## Calculated mean nearest-neighbour distance, elastic constant C44 and Young's modulus for crystals of space group P-6

Using MACE 0.3.16 with MACE-MPA-0, the mean nearest-neighbour distance, elastic constant C44 and Young's modulus were calculated for 11 crystals of space group P-6. The table below shows what came out.

```
crystal,mean nearest-neighbour distance (Å),C44 (GPa),Young's modulus (GPa)
Si3Pb3N8,1.867,31.1,87
Ge3Sn3N8,1.908,38.7,126
Co3Mo3SiGe2,2.389,114.1,202
TaCo6SiGe,2.398,50.5,161
Ti3Co3SiGe2,2.423,106.7,190
Pd3Ir3Si2Ge,2.471,86.5,185
Hf3Co3Si2Ge,2.518,135.8,238
Hf3Co3SiGe2,2.523,128.9,222
Zr3Co3SiGe2,2.552,125.0,208
CaHgGeSe3,2.654,5.0,9
LaCeBr6,3.067,22.5,35
```

If we sort the crystals by elastic constant C44, they stand in exactly the same order as when we sort them by Young's modulus. There is no exception in this table.